The table lists refractive index, mean nearest-neighbour distance and Young's modulus for 7 crystals of the NiAs type. All values were calculated with PBEsol in VASP.

```json
[
  {"crystal": "AlN", "long-wavelength refractive index": 2.30, "mean nearest-neighbour distance (Å)": 2.0381, "Young's modulus (GPa)": 455},
  {"crystal": "GaN", "long-wavelength refractive index": 2.97, "mean nearest-neighbour distance (Å)": 2.1289, "Young's modulus (GPa)": 147},
  {"crystal": "SrO", "long-wavelength refractive index": 2.00, "mean nearest-neighbour distance (Å)": 2.5561, "Young's modulus (GPa)": 124},
  {"crystal": "MgS", "long-wavelength refractive index": 2.35, "mean nearest-neighbour distance (Å)": 2.5940, "Young's modulus (GPa)": 116},
  {"crystal": "BeSe", "long-wavelength refractive index": 3.45, "mean nearest-neighbour distance (Å)": 2.4379, "Young's modulus (GPa)": 84},
  {"crystal": "BaO", "long-wavelength refractive index": 2.16, "mean nearest-neighbour distance (Å)": 2.7108, "Young's modulus (GPa)": 80},
  {"crystal": "MgTe", "long-wavelength refractive index": 3.01, "mean nearest-neighbour distance (Å)": 2.9537, "Young's modulus (GPa)": 61}
]
```

Where the Young's modulus is higher, the mean nearest-neighbour distance is mostly smaller. The tendency does not hold for SrO and BeSe. Here SrO has the higher Young's modulus, 124 GPa against 84 GPa, but a larger mean nearest-neighbour distance, 2.5561 Å against 2.4379 Å. AlN and MgTe mark the two ends of the Young's modulus range. The value is 455 GPa for AlN and 61 GPa for MgTe.